Calculated volume per atom and density of crystals of three elements

The volume per atom and density given below for 12 crystals of three elements were obtained from HSE06 calculations performed with the unnamed code.

| crystal | structure | volume per atom (Å³) | density (g/cm³) |
|---|---|---|---|
| Ba7CaPb16 | Pm | 37.8 | 7.909 |
| Cu2SiTe3 | Imm2 | 26.3 | 5.660 |
| InAu6Bi5 | R32 | 25.1 | 12.909 |
| Al2AsP | P-4m2 | 21.7 | 3.060 |
| Cu5Au5Sn2 | P2_1 | 16.1 | 13.212 |
| Ti6AlNi | Pm-3 | 15.7 | 4.939 |
| NbRuMo2 | P4/mmm | 15.4 | 10.397 |
| Ti3SnC | Pm-3m | 14.9 | 6.123 |
| PbZrO3 | Imma | 14.1 | 8.181 |
| BePbN2 | I-42d | 11.7 | 8.670 |
| V2GaC | P6_3/mmc | 11.6 | 6.579 |
| NiCuO2 | Pmmm | 10.3 | 6.202 |

The values of volume per atom span the interval between 10.3 Å³, for NiCuO2, and 37.8 Å³, for Ba7CaPb16. We find no consistent trend linking the density to the volume per atom among the entries listed.

Densities are computed as the ratio of mean atomic mass (u) to volume per atom (Å³), multiplied by 1.6605 to give values in g/cm³. Ti6AlNi and NbRuMo2 have almost the same volume per atom (15.7 Å³ and 15.4 Å³) but clearly different values of density (4.939 g/cm³ and 10.397 g/cm³).